### Table of basal-plane Drude plasma energy, Young's modulus and elastic constant C13 for crystals of space group I4/mmm

The basal-plane Drude plasma energy, Young's modulus and elastic constant C13 in the following table are calculated values. They were obtained with PBE in VASP for 10 crystals of space group I4/mmm.

| crystal | basal-plane Drude plasma energy (eV) | Young's modulus (GPa) | C13 (GPa) |
|---|---|---|---|
| TiAl3 | 4.3 | 205.3 | 46.3 |
| Zr2Zn | 4.5 | 93.8 | 90.1 |
| WSi2 | 2.6 | 440.9 | 92.8 |
| Hf2Zn | 4.6 | 143.7 | 95.0 |
| Ti2Zn | 3.9 | 126.0 | 106.7 |
| Zr2HfN3 | 8.1 | 382.0 | 109.4 |
| Hf2TaC3 | 5.4 | 491.7 | 111.5 |
| HfTi2N3 | 7.6 | 416.9 | 112.8 |
| HfTa2C3 | 6.6 | 513.6 | 120.9 |
| Au | 8.7 | 52.8 | 135.4 |

On the whole, the basal-plane Drude plasma energy rises with the elastic constant C13: where the elastic constant C13 is higher, the basal-plane Drude plasma energy is mostly higher too. WSi2 and TiAl3 go against this tendency. The elastic constant C13 is 92.8 GPa for WSi2 and 46.3 GPa for TiAl3, so it is higher for WSi2, but the basal-plane Drude plasma energy of WSi2 is lower: 2.6 eV compared with 4.3 eV. If you split the table into the 3 crystals that contain zinc and the rest, the mean basal-plane Drude plasma energy is 4.3 eV for the first group and 6.2 eV for the second. A close elastic constant C13 does not mean a close basal-plane Drude plasma energy. For Zr2HfN3, the elastic constant C13 is 109.4 GPa and the basal-plane Drude plasma energy 8.1 eV, for Hf2TaC3 the elastic constant C13 is 111.5 GPa and the basal-plane Drude plasma energy 5.4 eV.